### Calculated volume per atom, formation energy and density for crystals that contain tantalum

For 11 crystals that contain tantalum, we calculated the volume per atom, formation energy and density with BEEF-vdW in VASP 6.6.1, and the results are listed in the table. Do not confuse the mean atomic mass with the calculated values. It is taken from the formula.

\begin{tabular}{lrrrrr}
\hline
crystal & structure & volume per atom (Å³) & formation energy (eV/atom) & mean atomic mass (u) & density (g/cm³) \\
\hline
TaPt2W5 & P-4m2 & 16.305 & -0.02 & 186.29 & 18.972 \\
Ta3Pt & Pm-3n & 17.574 & -0.37 & 184.48 & 17.431 \\
TaInRu2 & Heusler & 16.308 & -0.32 & 124.48 & 12.675 \\
Ta3Co2Cu & P4/mmm & 14.598 & 0.00 & 120.71 & 13.731 \\
TaMoSi & P-62m & 15.447 & -0.53 & 101.66 & 10.929 \\
Ta3VC4 & Pm-3m & 10.791 & -0.56 & 80.23 & 12.346 \\
ZrTaAlC & P6\_3mc & 15.740 & -0.64 & 77.79 & 8.207 \\
TiTa2Si6 & C222 & 14.406 & -0.50 & 64.25 & 7.406 \\
TiTaSi4 & F222 & 14.319 & -0.49 & 56.86 & 6.594 \\
TaNb2Al7Ni2 & Cm & 15.314 & -0.29 & 56.09 & 6.082 \\
TaV3C4 & Pm-3m & 9.689 & -0.47 & 47.73 & 8.179 \\
\hline
\end{tabular}

Of all the crystals listed, Ta3Pt has the largest volume per atom (17.574 Å³) and TaV3C4 the smallest (9.689 Å³). A higher mean atomic mass usually goes with a larger volume per atom in this table. This is a tendency, and it has exceptions. Ta3VC4 and TaNb2Al7Ni2 run against this: Ta3VC4 has the higher mean atomic mass (80.23 u against 56.09 u), yet its volume per atom is smaller (10.791 Å³ against 15.314 Å³). Here is a further case. Compare Ta3Co2Cu, whose mean atomic mass is 120.71 u, with ZrTaAlC, whose mean atomic mass is 77.79 u. Although Ta3Co2Cu has the higher mean atomic mass, its volume per atom of 14.598 Å³ is smaller than the 15.740 Å³ found for ZrTaAlC. The 3 crystals that contain carbon have a mean volume per atom of 12.073 Å³. For the others the mean is 15.534 Å³.